This table gives calculated values of the densities of states near the Fermi level for 14 crystals that contain nitrogen. The calculations were carried out with r2SCAN in the unnamed plane-wave code. Before these calculations, the structures had been relaxed with PBEsol. The mean atomic mass needs no calculation, since it is determined by the formula of each crystal.

```
crystal       structure  mean atomic mass (u)  DOS within 0.2 eV of the Fermi level (states/eV per atom)
VMoN2             P-6m2                  43.7                                                       0.52
TaCrN2             R-3m                  65.2                                                       0.49
NbNF               Cmmm                  42.0                                                       0.47
HfTiN              Cmmm                  80.1                                                       0.42
Ta2V3CN4           Amm2                  58.3                                                       0.39
ZrTiNbN3           P3m1                  45.7                                                       0.38
Hf3Nb2CN4          R-3m                  78.9                                                       0.33
Ta2N              P-31m                 125.3                                                       0.32
GaSbAsN            Pmm2                  70.1                                                       0.23
AlGaIn2As2N2       Fmm2                  63.0                                                       0.22
Ag5Br2N            R-3m                  89.1                                                       0.18
TaNb3N4            Imm2                  64.5                                                       0.17
VNF                Cmmm                  28.0                                                       0.13
Cd3BN3           P4/mmm                  55.7                                                       0.08
```

Of all the entries, Cd3BN3 shows the lowest density of states near the Fermi level and VMoN2 the highest, with values of 0.08 states/eV per atom and 0.52 states/eV per atom respectively. In this table, the mean atomic mass and the density of states near the Fermi level show no clear relation to each other. The crystals TaCrN2 and TaNb3N4 have nearly the same mean atomic mass (65.2 u and 64.5 u), but clearly different values of density of states near the Fermi level (0.49 states/eV per atom and 0.17 states/eV per atom).

A calculation of this kind does not reveal whether a crystal can be made. Some of the crystals considered here exist only on paper.